### Listing of Drude plasma energy, c-axis product of resistivity and mean free path and minimum optical phonon frequency for crystals of space group P4/mmm that contain silicon

Runs with PBEsol in the unnamed plane-wave code give the Drude plasma energy, c-axis product of resistivity and mean free path and minimum optical phonon frequency of 8 crystals of space group P4/mmm that contain silicon shown below.

| crystal | Drude plasma energy (eV) | c-axis product of resistivity and mean free path (×10⁻¹⁶ Ω m²) | min. optical phonon at Γ (cm⁻¹) |
|---|---|---|---|
| ZrVSi2 | 3.472 | 12.411 | 99.8 |
| NbMoSi4 | 3.641 | 51.637 | 185.9 |
| NiRuSi4 | 5.095 | 19.505 | 131.6 |
| Ru3WSi2 | 5.571 | 26.488 | 82.6 |
| TaRu3Si2 | 5.651 | 34.907 | 42.3 |
| Pd2SiGe | 6.830 | 6.800 | 55.0 |
| Pt4SiGe | 7.010 | 6.625 | 76.1 |
| PtIrSi2 | 7.525 | 5.131 | 31.8 |

At the top in minimum optical phonon frequency stands NbMoSi4 with 185.9 cm⁻¹, at the bottom PtIrSi2 with 31.8 cm⁻¹. Crystals with a higher minimum optical phonon frequency tend to have a lower Drude plasma energy. Not every pair follows the rule. The minimum optical phonon frequency of Pt4SiGe is higher than that of TaRu3Si2, 76.1 cm⁻¹ against 42.3 cm⁻¹, yet its Drude plasma energy, 7.010 eV, is higher than that of TaRu3Si2, 5.651 eV.